# Formation energy and minimum direct gap of crystals of four elements: calculated values

Calculations with PBE in CP2K were made for 10 crystals of four elements, and the formation energy and minimum direct gap obtained from them are listed below. The mean atomic mass was derived from the formula of each crystal rather than from the calculations.

```json
[
  {"crystal": "NbSi2BiO8", "structure": "I-4m2", "formation energy (eV/atom)": -2.22, "minimum direct gap (eV)": 1.1, "mean atomic mass (u)": 41},
  {"crystal": "HfTiGe2O8", "structure": "Cm", "formation energy (eV/atom)": -2.35, "minimum direct gap (eV)": 2.8, "mean atomic mass (u)": 42},
  {"crystal": "AlGa4InN6", "structure": "P3m1", "formation energy (eV/atom)": -0.50, "minimum direct gap (eV)": 1.0, "mean atomic mass (u)": 42},
  {"crystal": "ZrHfTiO6", "structure": "P3m1", "formation energy (eV/atom)": -3.19, "minimum direct gap (eV)": 2.0, "mean atomic mass (u)": 46},
  {"crystal": "Al2Ga3As4P", "structure": "R3m", "formation energy (eV/atom)": -0.41, "minimum direct gap (eV)": 0.8, "mean atomic mass (u)": 59},
  {"crystal": "MgPb2TeO6", "structure": "Fm-3m", "formation energy (eV/atom)": -1.31, "minimum direct gap (eV)": 2.1, "mean atomic mass (u)": 66},
  {"crystal": "AlIn2As2P", "structure": "I-4m2", "formation energy (eV/atom)": -0.32, "minimum direct gap (eV)": 0.4, "mean atomic mass (u)": 73},
  {"crystal": "Al4In4SbAs7", "structure": "Pm", "formation energy (eV/atom)": -0.31, "minimum direct gap (eV)": 0.3, "mean atomic mass (u)": 76},
  {"crystal": "CdPb2SeS2", "structure": "P3m1", "formation energy (eV/atom)": -0.56, "minimum direct gap (eV)": 0.6, "mean atomic mass (u)": 112},
  {"crystal": "Ba2YInTe5", "structure": "Cmc2_1", "formation energy (eV/atom)": -1.39, "minimum direct gap (eV)": 0.7, "mean atomic mass (u)": 124}
]
```

As a tendency, the minimum direct gap decreased across the table as the formation energy increased. This did not hold for AlGa4InN6 and Ba2YInTe5. The formation energy of AlGa4InN6 was higher (-0.50 eV/atom against -1.39 eV/atom), while its minimum direct gap was larger (1.0 eV against 0.7 eV).

Among the crystals of the table, HfTiGe2O8 had the largest minimum direct gap, at 2.8 eV, and Al4In4SbAs7 the smallest, at 0.3 eV. The 4 crystals that contain oxygen had a mean minimum direct gap of 2.0 eV, the others one of 0.6 eV.